In the table I have put together the degree of spin polarisation near the Fermi level, Fermi velocity, maximum atomic spin moment and density of states near the Fermi level of 6 crystals of three elements. I calculated every value myself in SIESTA at the PBEsol level.

| crystal | degree of spin polarisation (%) | mean Fermi velocity (×10⁵ m/s) | max. spin moment of an atom (μB) | DOS within 0.2 eV of the Fermi level (states/eV per atom) |
|---|---|---|---|---|
| FeRu2Si (Heusler) | 50.7 | 3.3 | 2.877 | 0.7 |
| CoCu2Ru (P3m1) | 18.8 | 3.2 | 1.154 | 1.0 |
| FeNiCu (P3m1) | 44.1 | 3.8 | 2.490 | 0.7 |
| Fe2CoNi (R-3m) | 49.9 | 2.4 | 2.413 | 1.2 |
| CoCuSe2 (P3m1) | 15.0 | 3.3 | 1.036 | 0.9 |
| Fe2AsI (R3m) | 17.4 | 2.2 | 2.269 | 0.9 |

For the 3 crystals that contain cobalt, I got a mean density of states near the Fermi level of 1.0 states/eV per atom, compared with 0.8 states/eV per atom for all other crystals in the table. Crystals with a higher Fermi velocity mostly have a lower density of states near the Fermi level, though this is a tendency and not a strict rule. For CoCu2Ru and Fe2AsI, the relation is reversed. The Fermi velocity of CoCu2Ru is higher (3.2 ×10⁵ m/s against 2.2 ×10⁵ m/s), but its density of states near the Fermi level is higher (1.0 states/eV per atom against 0.9 states/eV per atom).